Fermi velocity and density of states near the Fermi level of crystals of three elements

I ran RPBE calculations in GPAW on 9 crystals of three elements to get their Fermi velocity and density of states near the Fermi level. The table gives the results. The crystal structures were relaxed beforehand with PBEsol, not with the method used here. The column with mean atomic mass is taken from the formula, not from any calculation.

```
crystal          mean Fermi velocity (×10⁵ m/s)  mean atomic mass (u)  DOS within 0.2 eV of the Fermi level (states/eV per atom)
NiGeS2 (P-3m1)                            4.567                  48.9                                                       0.63
Zr2NO (R-3m)                              7.135                  53.1                                                       0.39
NiSnS2 (P-3m1)                            4.939                  60.4                                                       0.65
NiPbS2 (P-3m1)                            4.436                  82.5                                                       0.56
GaCuSn (I4mm)                            11.517                  84.0                                                       0.39
GaSbAs2 (P-4m2)                           5.474                  85.3                                                       0.45
CoCu2Pt (P4mm)                            3.683                  95.3                                                       0.64
BaInPt (P-6m2)                            4.434                 149.1                                                       0.75
BaPtPb (P-6m2)                            5.543                 179.9                                                       0.63
```

Crystals with a higher density of states near the Fermi level mostly have a lower Fermi velocity, though not without exceptions. Compare NiSnS2 with NiPbS2: the first has the higher density of states near the Fermi level (0.65 states/eV per atom against 0.56 states/eV per atom) and still the higher Fermi velocity (4.939 ×10⁵ m/s against 4.436 ×10⁵ m/s). The series NiGeS2 4.567 ×10⁵ m/s, NiSnS2 4.939 ×10⁵ m/s, NiPbS2 4.436 ×10⁵ m/s shows no consistent direction in the Fermi velocity.